This table covers 7 films that contain arsenic. The columns give band gap and ionisation energy, calculated with LDA using CP2K. Before these calculations, the structures had been relaxed with r2SCAN.

| crystal | crystal structure | film | band gap (eV) | ionisation energy (eV) |
|---|---|---|---|---|
| Al5SbAs3P(010) | Cm | 8.1 Å | 1.192 | 5.42 |
| Ga5As3P2(100) | Imm2 | 5.9 Å | 0.310 | 5.28 |
| Al4SbAs3(010) | Cm | 10.3 Å | 0.744 | 5.26 |
| Al2Ga3As5(100) | I-4m2 | 6.0 Å | 0.283 | 5.22 |
| AlGa2As3(11-20) | P3m1 | 10.0 Å | 0.783 | 5.11 |
| In5As4P(100) | I-4m2 | 8.6 Å | 0.818 | 5.04 |
| Ga5Sb2As2P(11-20) | R3m | 8.2 Å | 0.859 | 4.95 |

Knowing the band gap of a crystal here says little about its ionisation energy. For the 3 crystals that contain antimony, the mean band gap is 0.932 eV. For the rest it is 0.548 eV.